**Effective electron mass and lattice parameter a of crystals of space group P4/mbm**

We calculated the effective electron mass and lattice parameter a of 7 crystals of space group P4/mbm. The method was PBE. The calculations ran in the unnamed code.

```json
[
  {"crystal": "ScAlO3", "electron mass (mₑ)": 0.82, "a (Å)": 5.155},
  {"crystal": "MgHfO3", "electron mass (mₑ)": 0.32, "a (Å)": 5.594},
  {"crystal": "Sr2ZrSnO6", "electron mass (mₑ)": 0.38, "a (Å)": 5.790},
  {"crystal": "SrHfO3", "electron mass (mₑ)": 0.51, "a (Å)": 5.793},
  {"crystal": "HfPbO3", "electron mass (mₑ)": 0.29, "a (Å)": 5.832},
  {"crystal": "Rb2ClF", "electron mass (mₑ)": 0.45, "a (Å)": 7.786},
  {"crystal": "Rb2BrF", "electron mass (mₑ)": 0.42, "a (Å)": 8.108}
]
```

For these crystals, knowing the lattice parameter a does not help to guess the effective electron mass. ScAlO3 has the largest effective electron mass, with 0.82 mₑ. HfPbO3 has the smallest, with 0.29 mₑ.